This data set contains 8 crystals that contain gold. For each, the unnamed code with PBEsol provides the calculated minimum optical phonon frequency and c-axis product of resistivity and mean free path.

```
crystal    structure  min. optical phonon at Γ (cm⁻¹)  c-axis product of resistivity and mean free path (×10⁻¹⁶ Ω m²)
NbAu2         I4/mmm                           134.18                                                           13.25
Au3Pd         I4/mmm                            95.91                                                            9.91
CuAuGe2        P-3m1                            73.32                                                           11.92
InAuPd2       P4/mmm                           100.58                                                           19.74
CdAu       NiAs type                            83.61                                                           11.70
Cu2AuSn         P3m1                            40.52                                                            8.81
TaAu2         I4/mmm                           118.34                                                           12.11
CuAuPd2Sn       P3m1                            68.60                                                           10.92
```

The data show a tendency for the minimum optical phonon frequency to follow the c-axis product of resistivity and mean free path, so crystals with a larger c-axis product of resistivity and mean free path mostly show a higher minimum optical phonon frequency. Compare CuAuGe2 with Au3Pd: CuAuGe2 has a larger c-axis product of resistivity and mean free path (11.92 ×10⁻¹⁶ Ω m² against 9.91 ×10⁻¹⁶ Ω m²), and still its minimum optical phonon frequency is lower (73.32 cm⁻¹ against 95.91 cm⁻¹). The mean c-axis product of resistivity and mean free path is 10.55 ×10⁻¹⁶ Ω m² among the 3 crystals that contain copper and 13.34 ×10⁻¹⁶ Ω m² among the others.